## Calculated electron affinity, ionisation energy, surface energy and band gap of films with (100) faces that contain antimony

This step of the workflow collects the electron affinity, ionisation energy, surface energy and band gap of 17 films with (100) faces that contain antimony, each calculated with r2SCAN using VASP.

| crystal | crystal structure | film | electron affinity (eV) | ionisation energy (eV) | surface energy (J/m²) | band gap (eV) |
|---|---|---|---|---|---|---|
| GaInSb2(100) | Pmn2_1 | 4.5 Å | 3.8 | 5.1 | 0.4 | 1.25 |
| NaZnSb(100) | P4/nmm | 8.8 Å | 3.1 | 3.5 | 0.4 | 0.44 |
| Ga2InSb3(100) | I-4m2 | 6.6 Å | 4.5 | 4.7 | 0.5 | 0.22 |
| CuSbS2(100) | Pnma | 6.0 Å | 4.8 | 5.1 | 0.5 | 0.29 |
| Al2InSb3(100) | Imm2 | 4.4 Å | 3.6 | 5.3 | 0.5 | 1.64 |
| AlIn2SbAs2(100) | Imm2 | 4.4 Å | 3.7 | 5.3 | 0.5 | 1.65 |
| KAgSb2S4(100) | C2 | 17.1 Å | 3.6 | 5.1 | 0.1 | 1.51 |
| Al2GaSb2As(100) | Imm2 | 6.4 Å | 4.8 | 5.2 | 0.7 | 0.43 |
| CdSb2(100) | Pna2_1 | 5.7 Å | 3.5 | 4.8 | 0.3 | 1.31 |
| GaIn4Sb5(100) | I-4m2 | 7.0 Å | 4.4 | 4.8 | 0.5 | 0.35 |
| AlGa2Sb3(100) | Imm2 | 4.3 Å | 3.8 | 5.1 | 0.5 | 1.36 |
| MgSb2O6(100) | P4_2/mnm | 7.1 Å | 6.2 | 8.6 | 1.5 | 2.33 |
| BaSrCa2Sb2O(100) | I4mm | 9.6 Å | 2.0 | 2.6 | 0.9 | 0.58 |
| PaSb2(100) | P4/nmm | 8.6 Å | 4.3 | 4.5 | 1.0 | 0.24 |
| Al2Ga3Sb4As(100) | Imm2 | 4.3 Å | 4.1 | 5.2 | 0.5 | 1.06 |
| Al3Ga2Sb5(100) | Imm2 | 4.4 Å | 3.7 | 5.2 | 0.5 | 1.54 |
| Ga5Sb3As2(100) | Imm2 | 8.4 Å | 3.9 | 4.9 | 0.6 | 1.01 |

Across most of the table, the crystals with a larger band gap are also the ones with a higher ionisation energy. This does not hold for CdSb2(100) and Al2GaSb2As(100). Although CdSb2(100) has the larger band gap of the two (1.31 eV against 0.43 eV), its ionisation energy is lower, at 4.8 eV against 5.2 eV. BaSrCa2Sb2O(100) and CuSbS2(100) also depart from the tendency: the band gap is larger for BaSrCa2Sb2O(100) (0.58 eV) than for CuSbS2(100) (0.29 eV), whereas the ionisation energy is lower for BaSrCa2Sb2O(100) (2.6 eV) than for CuSbS2(100) (5.1 eV).